For 8 crystals that contain iodine, band gaps were computed with PBE+D4, using the unnamed code, and are collected below. The mean atomic mass follows from the formula alone and is not an output of the runs.

```
crystal                    band gap (eV)  mean atomic mass (u)
AuI (P4_2/ncm)                      1.30                 161.9
PbI2 (P3m1)                         2.18                 153.7
PbI2 (R-3m)                         2.19                 153.7
CsPbI3 (cubic perovskite)           1.34                 144.2
CsI (zinc blende)                   3.72                 129.9
CsI (rock salt)                     3.91                 129.9
CsSnI3 (cubic perovskite)           0.26                 126.5
InI (Cmcm)                          1.22                 120.9
```

Plotted against each other, mean atomic mass and band gap scatter without a clear trend in this set. Of all entries, CsI (rock salt) comes out with the largest band gap (3.91 eV) and CsSnI3 with the smallest band gap (0.26 eV). Usually PBE+D4 gives band gaps below the measured ones.